Crystals of four elements, computed minimum direct gaps

Calculations with vdW-DF in SIESTA were carried out for 20 crystals of four elements. The table gives the resulting minimum direct gaps. Prior to these calculations, all structures had been relaxed using r2SCAN. The mean atomic mass is not a product of the calculations. It is fixed by the chemical formula. The calculations say nothing about whether all of these crystals can be made. Some of them have not been made and exist only as proposals.

| crystal | structure | minimum direct gap (eV) | mean atomic mass (u) |
|---|---|---|---|
| Na2NbVO6 | Fm-3m | 0.614 | 29 |
| K2NbVO6 | Fm-3m | 0.596 | 32 |
| LaScAl2O6 | Imm2 | 3.693 | 33 |
| Sc3AlInN5 | Imm2 | 1.129 | 35 |
| HfSi2GeO8 | P3 | 4.747 | 36 |
| NbVAg2O6 | Fm-3m | 0.412 | 46 |
| SrTi2PbO6 | P4/mmm | 2.063 | 49 |
| Ba3HfTi2O9 | P4mm | 2.043 | 55 |
| GaInAg2O4 | C2/m | 1.025 | 58 |
| CsLaSn2O6 | P4/mmm | 1.227 | 61 |
| Ba3Zr2HfO9 | P4/mmm | 3.519 | 61 |
| Zn2CdSeS2 | P3m1 | 0.966 | 64 |
| Ba3HfSn2O9 | P4/mmm | 1.771 | 65 |
| Ga2InAsP2 | Cm | 0.990 | 65 |
| Zn3TeSeS | Imm2 | 1.378 | 72 |
| Zn3HgSe2S2 | Cm | 0.730 | 77 |
| MgAg2SnSe4 | I-42m | 0.168 | 84 |
| Tl3SeO4F | I4/mcm | 3.074 | 86 |
| Cs2SiI5Br | I4mm | 0.350 | 112 |
| Cs2TiI5Br | I4mm | 0.854 | 114 |

Comparing the mean atomic mass with the minimum direct gap across the table reveals no clear pattern. Taking the 4 crystals that contain hafnium as a group gives a mean minimum direct gap of 3.020 eV, compared with 1.204 eV for the rest of the table.